### Table of mean nearest-neighbour distance and formation energy for crystals of space group Pm

The table lists the mean nearest-neighbour distance and formation energy of 18 crystals of space group Pm, calculated with PBEsol in VASP. Mean atomic masses are taken from the chemical formula rather than from the calculations.

| crystal | mean atomic mass (u) | mean nearest-neighbour distance (Å) | formation energy (eV/atom) |
|---|---|---|---|
| GaAs2N3 | 44 | 1.91 | 0.2162 |
| ZnIn2SnN4 | 59 | 2.07 | −0.0203 |
| Al3In3Co2Ag2 | 76 | 2.51 | −0.1471 |
| Ru3Mo3P2 | 82 | 2.42 | −0.1710 |
| AlGa2BAs2N2 | 44 | 1.89 | −0.2282 |
| HfTa2Mo3C6 | 75 | 2.17 | −0.3738 |
| Ni3PtGe4 | 83 | 2.36 | −0.4051 |
| NaCuH2S2 | 25 | 1.72 | −0.4202 |
| TiNi3Si3Ge | 48 | 2.36 | −0.4233 |
| TiPd3Si3Ge | 66 | 2.49 | −0.5262 |
| TiPt3Si3Ge | 99 | 2.45 | −0.6213 |
| Ni4PdPt3Si8 | 72 | 2.33 | −0.6388 |
| NiPtSi2 | 77 | 2.36 | −0.6589 |
| IrRu3Si4 | 76 | 2.43 | −0.6648 |
| Al7Co4NiPt2 | 62 | 2.47 | −0.7123 |
| Li4H8I2BrClO4 | 23 | 1.48 | −1.3174 |
| HfSi2GeO8 | 36 | 1.84 | −2.6569 |
| LaYH2O4 | 37 | 1.64 | −2.7072 |

The largest mean nearest-neighbour distance here belongs to Al3In3Co2Ag2 (2.51 Å), and the smallest to Li4H8I2BrClO4 (1.48 Å). On the whole, the mean atomic mass tends to be higher where the mean nearest-neighbour distance is larger.

The tendency does not hold for TiPd3Si3Ge and Ni3PtGe4. Although TiPd3Si3Ge has a larger mean nearest-neighbour distance (2.49 Å, against 2.36 Å for Ni3PtGe4), its mean atomic mass of 66 u is lower than the 83 u of Ni3PtGe4. Although the mean nearest-neighbour distance is nearly equal for TiPt3Si3Ge and Al7Co4NiPt2 (2.45 Å against 2.47 Å), their mean atomic mass differs markedly: 99 u against 62 u. Going down the group for one element, as in TiNi3Si3Ge 2.36 Å, TiPd3Si3Ge 2.49 Å, TiPt3Si3Ge 2.45 Å, the mean nearest-neighbour distance changes direction along the way.